Crystals that contain boron: calculated minimum direct gap and formation energy

For 13 crystals that contain boron, the table reports minimum direct gap and formation energy as obtained from calculations with PBEsol. These calculations were carried out in VASP. The mean atomic mass requires no calculation beyond the formula of each crystal.

| crystal | structure | minimum direct gap (eV) | formation energy (eV/atom) | mean atomic mass (u) |
|---|---|---|---|---|
| B5Sb3As2 | Imm2 | 0.7 | 0.254 | 56.9 |
| In2BN3 | P6_3mc | 0.4 | 0.131 | 47.1 |
| In2BAsP2 | Imm2 | 0.6 | −0.061 | 62.9 |
| ScIn6BN8 | P-42m | 0.7 | −0.258 | 53.5 |
| Cu2B2SeS3 | C2 | 1.5 | −0.344 | 40.5 |
| Ga3B3AsN5 | Cm | 0.6 | −0.352 | 32.2 |
| ScInB4N6 | P3m1 | 0.2 | −0.509 | 23.9 |
| B6O | R-3m | 1.8 | −0.733 | 11.6 |
| ScGa2BN4 | Cm | 2.2 | −0.735 | 31.4 |
| ScGa2B3N6 | Cm | 2.7 | −0.738 | 25.1 |
| ScAl2B5N8 | Cm | 2.6 | −1.001 | 16.6 |
| Al2GaBN4 | Cm | 3.4 | −1.018 | 23.8 |
| B2AsPO8 | I-4 | 4.8 | −2.088 | 21.3 |

At 0.254 eV/atom, the formation energy of B5Sb3As2 is the highest in the set. At −2.088 eV/atom, that of B2AsPO8 is the lowest. Crystals with a higher mean atomic mass tend to have a higher formation energy. Al2GaBN4 runs against this tendency when compared with B6O. Its mean atomic mass is higher, with 23.8 u as opposed to 11.6 u. Its formation energy, however, is lower, with −1.018 eV/atom as opposed to −0.733 eV/atom. A further exception is ScGa2BN4, which has a higher mean atomic mass than ScInB4N6 (31.4 u against 23.9 u). Its formation energy, however, is lower, at −0.735 eV/atom against −0.509 eV/atom. The 4 crystals that contain indium have a mean formation energy of −0.174 eV/atom. The remaining crystals average −0.751 eV/atom. These calculations leave open whether each crystal can be prepared. A number of them exist only on paper.